Point defects in crystals that contain germanium and their distance to the site's neighbours and change in volume per atom

The table below lists the distance to the site's neighbours and change in volume per atom of 6 point defects in crystals that contain germanium, calculated with PBE in CP2K 2026.2.

```json
[
  {"crystal": "SiGe", "crystal structure": "P-6m2", "defect": "25% In", "mean distance to neighbours (Å)": 2.6786, "change in volume (%)": 7.5},
  {"crystal": "Si3Ge", "crystal structure": "Pmm2", "defect": "In-doped, +1% biaxial strain in the (100) plane, cell of 32 atoms", "mean distance to neighbours (Å)": 2.5523, "change in volume (%)": 1.1},
  {"crystal": "Si3Ge4Sn", "crystal structure": "P-43m", "defect": "Ga-doped, cell of 32 atoms", "mean distance to neighbours (Å)": 2.4938, "change in volume (%)": 0.6},
  {"crystal": "Si6Ge5Sn", "crystal structure": "P3m1", "defect": "16.7% Ga", "mean distance to neighbours (Å)": 2.4724, "change in volume (%)": 1.7},
  {"crystal": "Ge", "crystal structure": "P6_3/mmc", "defect": "25% N, −2% biaxial strain in the (0001) plane", "mean distance to neighbours (Å)": 2.2337, "change in volume (%)": -15.2},
  {"crystal": "Si7Ge3C4", "crystal structure": "Imm2", "defect": "12.5% N", "mean distance to neighbours (Å)": 1.9292, "change in volume (%)": -1.2}
]
```

The change in volume per atom ranges from -15.2 % for Ge with 25% N up to 7.5 % for SiGe with 25% In. Where the distance to the site's neighbours is larger, the change in volume per atom is usually larger too. Not every pair follows this. For In-doped Si3Ge and Si6Ge5Sn with 16.7% Ga the distance to the site's neighbours is 2.5523 Å and 2.4724 Å, and the change in volume per atom is 1.1 % and 1.7 %, so In-doped Si3Ge has the larger distance to the site's neighbours but the smaller change in volume per atom.